Crystals of three elements: computed maximum zone-centre phonon frequency without LO shift, formation energy and mean nearest-neighbour distance

This memo covers 16 crystals of three elements. For each one the table gives maximum zone-centre phonon frequency without LO shift, formation energy and mean nearest-neighbour distance, as calculated with PBEsol in the unnamed code.

| crystal | structure | max. phonon at Γ, no LO shift (cm⁻¹) | formation energy (eV/atom) | mean nearest-neighbour distance (Å) |
|---|---|---|---|---|
| Ca2In3As3 | P4mm | 213.1 | -0.4643 | 2.968 |
| YTiSn | P4/nmm | 228.7 | -0.5900 | 2.941 |
| AgAuSn | R3m | 148.3 | 0.0135 | 2.833 |
| ZrTiNi2 | Heusler | 228.7 | -0.3377 | 2.663 |
| TiTaCu2 | Heusler | 235.6 | 0.0809 | 2.647 |
| TiGaRu2 | P4/mmm | 270.0 | -0.6114 | 2.609 |
| LaRu2Ge2 | I4/mmm | 288.3 | -0.6846 | 2.603 |
| Mg3Pt3As4 | P-43m | 266.5 | -0.2975 | 2.542 |
| Al2NiCu | Heusler | 317.9 | -0.4560 | 2.514 |
| NbPdSi | P-62m | 376.9 | -0.7051 | 2.501 |
| Zr2TiN | P6_3/mmc | 500.3 | -0.9041 | 2.451 |
| Y3InN4 | I4/mmm | 464.0 | -1.3208 | 2.387 |
| YScN2 | Pmmn | 575.2 | -1.9014 | 2.283 |
| Cu2IF | P3m1 | 371.1 | -0.4412 | 2.218 |
| TaVC2 | P4/mmm | 699.8 | -0.5538 | 2.148 |
| TiVO4 | Pc | 743.6 | -2.7510 | 1.847 |

Sorting by maximum zone-centre phonon frequency without LO shift mostly sorts by mean nearest-neighbour distance in reverse: crystals with a higher maximum zone-centre phonon frequency without LO shift generally show a smaller mean nearest-neighbour distance. Zr2TiN goes against this: its maximum zone-centre phonon frequency without LO shift is higher than that of Cu2IF (500.3 cm⁻¹ against 371.1 cm⁻¹), yet its mean nearest-neighbour distance is larger (2.451 Å against 2.218 Å). The maximum zone-centre phonon frequency without LO shift is highest for TiVO4, at 743.6 cm⁻¹, and lowest for AgAuSn, at 148.3 cm⁻¹.